# Table of effective hole mass and band gap for crystals of space group P3m1

Calculated effective hole mass and band gap for 10 crystals of space group P3m1. Method WC, program Quantum ESPRESSO. Input structures: relaxed with PBE. Mean atomic mass: taken from the formula, not computed.

<table>
<tr><th>crystal</th><th>hole mass (mₑ)</th><th>mean atomic mass (u)</th><th>band gap (eV)</th></tr>
<tr><td>LaScO3</td><td>1.89</td><td>46.37</td><td>3.450</td></tr>
<tr><td>B2PN</td><td>0.32</td><td>16.65</td><td>0.315</td></tr>
<tr><td>AlIn2AsP2</td><td>0.11</td><td>65.58</td><td>0.398</td></tr>
<tr><td>AlInBN3</td><td>0.53</td><td>32.44</td><td>0.800</td></tr>
<tr><td>AlGa2AsP2</td><td>0.16</td><td>50.55</td><td>1.066</td></tr>
<tr><td>AlB2AsP2</td><td>0.34</td><td>30.91</td><td>0.452</td></tr>
<tr><td>CdPbTe2</td><td>0.77</td><td>143.70</td><td>0.425</td></tr>
<tr><td>Sc2Al3BN6</td><td>1.35</td><td>22.14</td><td>2.180</td></tr>
<tr><td>Y2Al3BN6</td><td>0.91</td><td>29.47</td><td>1.137</td></tr>
<tr><td>AlGaBN3</td><td>0.66</td><td>24.92</td><td>3.104</td></tr>
</table>

Crystals with a larger band gap mostly have a larger effective hole mass as well. Counterexample: band gap of AlGa2AsP2 is larger than that of CdPbTe2 (1.066 eV, 0.425 eV), yet the effective hole mass of AlGa2AsP2 is smaller (0.16 mₑ, 0.77 mₑ). Another exception: the band gap of AlGaBN3 is larger than that of Y2Al3BN6 (3.104 eV vs. 1.137 eV), yet the effective hole mass of AlGaBN3 is smaller (0.66 mₑ vs. 0.91 mₑ). Averaged over the 4 crystals that contain phosphorus, the band gap is 0.558 eV. Over the rest it is 1.849 eV.